## Computed surface energy, band gap and ionisation energy for films that contain antimony

Using GPAW 26.7.0 at the LDA level, we calculated the surface energy, band gap and ionisation energy of 12 films that contain antimony. The table summarizes the results.

| crystal | crystal structure | film | surface energy (J/m²) | band gap (eV) | ionisation energy (eV) |
|---|---|---|---|---|---|
| Ge2Sb2Se5(010) | Cm | 11.2 Å | 0.3 | 0.46 | 4.711 |
| InSb(110) | zinc blende | 11.4 Å | 0.5 | 0.52 | 4.711 |
| BiSb(11-20) | R3m | 6.6 Å | 0.6 | 0.15 | 4.701 |
| AlInSbP(11-20) | R3m | 8.4 Å | 0.5 | 0.89 | 5.159 |
| InAlSb2(11-20) | R3m | 8.9 Å | 0.6 | 0.74 | 4.952 |
| Al2InSb2As(100) | I-4m2 | 4.3 Å | 0.6 | 0.93 | 5.044 |
| ZnSnSb2(110) | I-42d | 4.4 Å | 0.5 | 0.44 | 4.964 |
| BiSb3Te4S2(010) | Cm | 8.3 Å | 0.4 | 0.83 | 5.127 |
| CdSb(010) | Pbca | 12.2 Å | 0.5 | 0.34 | 4.609 |
| GaAlSb2(11-20) | R3m | 4.3 Å | 0.6 | 1.17 | 5.176 |
| AlIn2Sb3(11-20) | P3m1 | 9.0 Å | 0.5 | 0.69 | 4.866 |
| Sb4Te5Se(110) | C2/m | 7.1 Å | 0.4 | 0.39 | 4.894 |

At the extremes of band gap lie GaAlSb2(11-20), with 1.17 eV, and BiSb(11-20), with 0.15 eV. A higher ionisation energy mostly goes with a larger band gap.

ZnSnSb2(110) departs from this trend: its ionisation energy of 4.964 eV exceeds the 4.866 eV of AlIn2Sb3(11-20), yet its band gap of 0.44 eV is smaller than the 0.69 eV of AlIn2Sb3(11-20). A mean band gap of 0.88 eV is found for the 5 crystals that contain aluminium, against 0.45 eV for all others.